## A table of minimum direct gaps for crystals that contain beryllium

For 8 crystals that contain beryllium, the minimum direct gaps were calculated with HSE06 in VASP, and the results are collected below. The calculations use crystal structures that had already been relaxed with another method, PBEsol. Only the mean atomic mass is not a calculated result. It is obtained from the formula.

| crystal | structure | mean atomic mass (u) | minimum direct gap (eV) |
|---|---|---|---|
| BeS | wurtzite | 20.5 | 6.27 |
| BeSe | wurtzite | 44.0 | 5.06 |
| ZnBeS2 | R3m | 34.6 | 4.60 |
| Be5SeS4 | I-4m2 | 25.2 | 3.90 |
| ZnBe3Se2S2 | R3m | 39.3 | 3.87 |
| Mg3Be2Se4S | I-4m2 | 43.9 | 3.73 |
| Zn2Be2Te2SeS | P3m1 | 64.4 | 1.89 |
| BeHgS2 | P3m1 | 68.4 | 1.82 |

- On the whole, the mean atomic mass is lower where the minimum direct gap is larger, although the rule is not strict.
- BeSe and Be5SeS4 provide a counterexample. The minimum direct gap of BeSe is larger (5.06 eV against 3.90 eV), but the mean atomic mass of BeSe is higher (44.0 u against 25.2 u).
- The minimum direct gap ranges from 1.82 eV for BeHgS2 up to 6.27 eV for BeS.

Calculations like these cannot confirm that every one of these crystals is obtainable, and a number of them exist only on paper.